### Calculated Debye temperature, shear modulus and minimum optical phonon frequency of crystals of space group Cm

The table below lists the Debye temperature, shear modulus and minimum optical phonon frequency of 12 crystals of space group Cm, all calculated with PET-OMAD-S+D3(BJ) in UPET.

```
crystal      elastic Debye temperature (K)  shear modulus (GPa)  min. optical phonon at Γ (cm⁻¹)
AlGaInAs3                              284                   31                               53
Al5In2As6P                             321                   33                               39
Al5GaAs2P4                             422                   39                               63
ScAl4GaN6                              711                   87                              148
AlInBN3                                645                   94                              168
Sc3Al3In2N8                            655                  104                               12
Y2ScAlN4                               684                  120                              159
Sc5GaIn2N8                             688                  129                              107
YSc2AlN4                               773                  134                              187
Sc2AlInN4                              736                  136                              163
YSc2Al2N5                              817                  141                               73
Sc2AlGaN4                              826                  147                              153
```

For Debye temperature, Sc2AlGaN4 sits at the upper end of the table with 826 K and AlGaInAs3 at the lower end with 284 K. On the whole, crystals with a higher Debye temperature also have a higher shear modulus, though the rule is not strict. The comparison of ScAl4GaN6 with Sc3Al3In2N8 goes against the trend. With 711 K to 655 K, ScAl4GaN6 has the higher Debye temperature, but with 87 GPa to 104 GPa, its shear modulus is the lower of the two. Averaged over the 9 crystals that contain nitrogen, the Debye temperature is 726 K. For the others, it is 342 K.